This table reports calculated band gap and electron affinity for 11 films that contain nitrogen. The calculations were made with vdW-DF-C09 in SIESTA 5.4.2. The crystal structures were relaxed beforehand with a different method, PBEsol.

| crystal | crystal structure | film | band gap (eV) | electron affinity (eV) |
|---|---|---|---|---|
| Si3N4(0001) | P6_3/m | 7.3 Å | 1.800 | 4.0 |
| GaInSbN(11-20) | P3m1 | 7.8 Å | 0.204 | 4.3 |
| KCSN(010) | Pbcm | 16.4 Å | 4.090 | 1.7 |
| Sc3In2N5(110) | I4/mmm | 9.1 Å | 0.782 | 3.3 |
| Sc4AlN5(100) | I4/m | 13.9 Å | 0.421 | 3.1 |
| AlB3PN3(010) | Cm | 7.0 Å | 0.837 | 4.3 |
| ScAlN2(11-20) | P3m1 | 6.7 Å | 2.356 | 2.0 |
| MgGeN2(11-20) | P3m1 | 9.6 Å | 0.796 | 3.9 |
| AlGa5N6(10-10) | P31m | 14.3 Å | 2.160 | 3.8 |
| Ba3GaN3(0001) | P6_3/m | 11.4 Å | 0.680 | 1.7 |
| NaSnN(11-20) | P6_3mc | 8.3 Å | 0.648 | 2.6 |

I find no clear connection between the electron affinity and the band gap of these crystals.